**Computed minimum optical phonon frequency, mean nearest-neighbour distance, product of resistivity and mean free path and maximum zone-centre phonon frequency without LO shift for a set of crystals that contain nitrogen**

Listed below are 11 crystals that contain nitrogen and their minimum optical phonon frequency, mean nearest-neighbour distance, product of resistivity and mean free path and maximum zone-centre phonon frequency without LO shift, each computed in the unnamed plane-wave code with PBEsol.

| crystal | structure | min. optical phonon at Γ (cm⁻¹) | mean nearest-neighbour distance (Å) | resistivity × mean free path (×10⁻¹⁶ Ω m²) | max. phonon at Γ, no LO shift (cm⁻¹) |
|---|---|---|---|---|---|
| TiNbCN | P4/mmm | 236.6 | 2.15 | 7.06 | 606.05 |
| HfTi2N3 | P-3m1 | 146.4 | 2.14 | 7.89 | 578.60 |
| Nb3CN | R3m | 109.8 | 2.17 | 8.82 | 627.01 |
| Hf2TiCN2 | P-3m1 | 119.3 | 2.21 | 9.50 | 642.91 |
| TiNbN2 | R3m | 145.9 | 1.98 | 9.85 | 573.10 |
| ZrMo2CN2 | Imm2 | -148.9 | 2.13 | 10.56 | 670.62 |
| TiSiN | I4_1md | -135.9 | 1.95 | 10.65 | 659.35 |
| ZrTi2WN2 | Amm2 | -53.8 | 2.06 | 13.03 | 674.84 |
| ZrHf2TiN2 | Amm2 | 43.3 | 2.15 | 14.83 | 583.63 |
| Sc3InN | Pm-3m | 153.4 | 2.39 | 19.87 | 488.51 |
| NbN | WC type | 524.3 | 2.22 | 57.02 | 546.66 |

The products of resistivity and mean free path range from 7.06 ×10⁻¹⁶ Ω m² for TiNbCN to 57.02 ×10⁻¹⁶ Ω m² for NbN. Within this set, the maximum zone-centre phonon frequency without LO shift cannot be inferred from the product of resistivity and mean free path in any clear way.

It should be noted that the negative values in the phonon table represent imaginary frequencies. These indicate that the structure, as given, is not stable.